Values of mean nearest-neighbour distance and density were calculated for 6 crystals of space group P-43m using r2SCAN+D3(BJ) in GPAW 26.7.0 and are tabulated here. The mean atomic mass is listed for reference. It was not computed. It is fixed by the formula.

| crystal | mean nearest-neighbour distance (Å) | density (g/cm³) | mean atomic mass (u) |
|---|---|---|---|
| B4PN3 | 1.66 | 3.32 | 15 |
| Al4PN3 | 1.99 | 3.00 | 23 |
| Ga4PN3 | 2.04 | 5.40 | 44 |
| In4PN3 | 2.23 | 6.27 | 67 |
| SnCl4 | 2.30 | 2.92 | 52 |
| CuAg3Cl4 | 2.41 | 4.52 | 66 |

There is a trend here. As the mean nearest-neighbour distance goes up, the mean atomic mass tends to go up too. Expect some exceptions. Here is a case that breaks the rule. SnCl4 has a mean nearest-neighbour distance of 2.30 Å, In4PN3 one of 2.23 Å. So the mean nearest-neighbour distance is larger for SnCl4. Its mean atomic mass is 52 u, though, and that is lower than 67 u for In4PN3. For CuAg3Cl4 the mean nearest-neighbour distance is 2.41 Å. No crystal in the table goes above that. For B4PN3 it is 1.66 Å, and none goes below.